We used the unnamed code with PBE to calculate the bulk modulus, volume per atom and Poisson's ratio of 11 crystals that contain germanium. The table shows the values.

| crystal | structure | bulk modulus (GPa) | volume per atom (Å³) | Poisson's ratio |
|---|---|---|---|---|
| Na2CdGe | F-43m | 29.4 | 22.201 | 0.300 |
| MgZnSiGeO6 | R3 | 172.3 | 9.675 | 0.288 |
| GeSe | rock salt | 57.6 | 22.713 | 0.196 |
| Zn4Si3GeN8 | P1 | 165.1 | 11.423 | 0.283 |
| Si5Ge | P3m1 | 83.9 | 20.931 | 0.210 |
| Hf3Ge | Pm-3n | 112.7 | 20.189 | 0.327 |
| Si3Ge4Sn | P-43m | 64.5 | 23.742 | 0.209 |
| Si3GeN4O2 | P1 | 116.8 | 12.716 | 0.210 |
| Ge3P4 | P6_3/m | 48.8 | 24.186 | 0.337 |
| SiGe3 | Cm | 66.6 | 22.887 | 0.195 |
| ZnCdGeSnO6 | R3 | 85.3 | 12.687 | 0.295 |

The volume per atom ranges from 9.675 Å³ for MgZnSiGeO6 to 24.186 Å³ for Ge3P4. There is a tendency for the volume per atom to decrease as the bulk modulus increases. The tendency does not hold for Si3Ge4Sn and Na2CdGe. Although the bulk modulus of Si3Ge4Sn is higher (64.5 GPa against 29.4 GPa), its volume per atom is larger (23.742 Å³ against 22.201 Å³). The mean volume per atom is 11.262 Å³ over the 3 crystals that contain zinc and 21.196 Å³ over the remaining ones. Si5Ge and ZnCdGeSnO6 are close in bulk modulus (83.9 GPa, 85.3 GPa) but not in volume per atom (20.931 Å³, 12.687 Å³). Compared with measurement, PBE usually gives slightly larger volumes. As a result, the densities come out slightly too low.